Computed values of the minimum direct gap and ionisation energy are given for 11 films that contain oxygen. We used TPSS within VASP 6.6.1. Before computing these properties, we relaxed each structure with r2SCAN.

```
crystal,crystal structure,film,minimum direct gap (eV),ionisation energy (eV)
LaLuO3(100),P2_1/m,11.9 Å,3.5,5.215
SiGeO4(100),Cmmm,12.3 Å,3.2,8.093
Hf2N2O(101),I4/mmm,11.2 Å,2.8,4.929
RbO(100),Immm,4.2 Å,1.0,1.843
BeO(001),P4_2/mnm,5.4 Å,5.6,7.050
Cs2O(11-20),R-3m,10.3 Å,1.0,2.101
GeO2(0001),P3_221,7.6 Å,3.1,8.238
SrZrO3(100),Pnma,8.7 Å,3.7,5.785
SiO2(001),C2/c,3.4 Å,5.2,8.436
LiInO2(110),I4_1/amd,6.1 Å,1.8,5.442
ThSO(100),P4/nmm,3.9 Å,3.6,6.556
```

We observe a positive trend between the minimum direct gap and the ionisation energy. Exceptions may occur. SrZrO3(100) and GeO2(0001) form an exception. SrZrO3(100) leads in minimum direct gap, with 3.7 eV against 3.1 eV. Its ionisation energy is lower nonetheless, with 5.785 eV against 8.238 eV. The trend likewise fails for ThSO(100) and SiGeO4(100). With 3.6 eV against 3.2 eV, ThSO(100) has the larger minimum direct gap. The ionisation energy of ThSO(100) (6.556 eV) is still lower than that of SiGeO4(100) (8.093 eV). The ionisation energy spans from 1.843 eV for RbO(100) to 8.436 eV for SiO2(001).